## Table of volume per atom, formation energy and density of states near the Fermi level for crystals of three elements

This table gives 12 crystals of three elements with their volume per atom, formation energy and density of states near the Fermi level, calculated in Quantum ESPRESSO 7.5 with PBE.

| crystal | structure | volume per atom (Å³) | formation energy (eV/atom) | DOS within 0.2 eV of the Fermi level (states/eV per atom) |
|---|---|---|---|---|
| Hg2BiBr | P3m1 | 34.6 | -0.11 | 0.409 |
| AlSb3P4 | P-4m2 | 26.5 | 0.17 | 0.338 |
| CdCuSb | half-Heusler | 21.6 | -0.01 | 0.327 |
| CuAuSn2 | P-3m1 | 21.4 | -0.12 | 0.340 |
| TaNb2Ru3 | P4/mmm | 16.0 | -0.24 | 1.027 |
| TiTaRu2 | P4/mmm | 15.3 | -0.54 | 0.822 |
| TiVSi2 | Cmmm | 13.8 | -0.41 | 0.652 |
| TaNb4C5 | P-6m2 | 11.6 | -0.21 | 0.818 |
| MgNi3B | Pm-3m | 11.6 | -0.27 | 0.752 |
| Hf3Ru2N5 | Immm | 11.1 | -0.90 | 0.242 |
| TiNbB2 | Amm2 | 11.0 | -0.83 | 0.409 |
| HfTi2N3 | P-3m1 | 10.3 | -1.71 | 0.366 |

Sorting by density of states near the Fermi level gives no clear trend in formation energy. Density of states near the Fermi level is highest for TaNb2Ru3 (1.027 states/eV per atom) and lowest for Hf3Ru2N5 (0.242 states/eV per atom).